Each row of the table below is one of 7 point defects in crystals that contain sulfur. The columns give the density of states near the Fermi level, distance to the site's neighbours and change in volume per atom, which we calculated with rev-vdW-DF2 in VASP.

| crystal | crystal structure | defect | DOS within 0.4 eV of the Fermi level (states/eV per atom) | mean distance to neighbours (Å) | change in volume (%) |
|---|---|---|---|---|---|
| Pt3Se5S | P3m1 | In-doped, cell of 36 atoms | 0.228 | 2.68 | 1.302 |
| MoTeS | P3m1 | 8.33% Bi | 0.243 | 2.87 | 1.837 |
| Pt2Se3S | P3m1 | 3.7% Br | 0.312 | 2.65 | 0.861 |
| Pt5Se7S3 | P3m1 | 14.3% Br | 0.330 | 2.75 | 1.663 |
| VWSe2S2 | P3m1 | 25% P | 0.361 | 2.32 | 0.296 |
| VSnSe2S2 | P-3m1 | In-doped, cell of 24 atoms | 0.512 | 2.59 | -2.638 |
| NbWTe2S2 | P-6m2 | In-doped, cell of 24 atoms | 0.699 | 2.63 | 4.191 |

As a rule, a larger distance to the site's neighbours went along with a lower density of states near the Fermi level in this table. The rule was a tendency, and it had exceptions. The trend did not hold for every pair. In-doped NbWTe2S2 had the larger distance to the site's neighbours (2.63 Å against 2.32 Å), yet its density of states near the Fermi level (0.699 states/eV per atom) was higher than that of VWSe2S2 with 25% P (0.361 states/eV per atom). We compared Pt2Se3S with 3.7% Br and In-doped NbWTe2S2, which had nearly the same distance to the site's neighbours: 2.65 Å and 2.63 Å. Their density of states near the Fermi level came out clearly different, at 0.312 states/eV per atom and 0.699 states/eV per atom.